## Net spin moments per atom of crystals of space group Pmm2 that contain palladium

The table below gives the net spin moments per atom of 8 crystals of space group Pmm2 that contain palladium, calculated with PBE in GPAW 26.7.0. The mean atomic mass is not a calculated result but follows directly from the chemical formula.

```
crystal      mean atomic mass (u)  net moment per atom (μB)
Co2NiPd                        71                      1.16
Fe2Ni6Pd3Pt                    82                      0.94
Co2Ni6Pd3Pt                    82                      0.77
Fe3Ni4Pd4Pt                    85                      1.13
Co3NiPdPt                      89                      1.15
MnNi4PdPt2                     98                      0.87
MnCoPdPt                      104                      0.00
Ni2AuPd                       105                      0.37
```

As a rule, though not without exceptions, the crystals with a higher mean atomic mass are those with a smaller net spin moment per atom. One departure from the trend involves Co3NiPdPt and Co2Ni6Pd3Pt. The mean atomic mass is 89 u for Co3NiPdPt and 82 u for Co2Ni6Pd3Pt, whereas the net spin moment per atom is 1.15 μB and 0.77 μB respectively, so the net spin moment per atom of Co3NiPdPt is larger despite its higher mean atomic mass. At 1.16 μB, the net spin moment per atom of Co2NiPd exceeds that of every other entry, and at 0.00 μB, the net spin moment per atom of MnCoPdPt is below all the rest.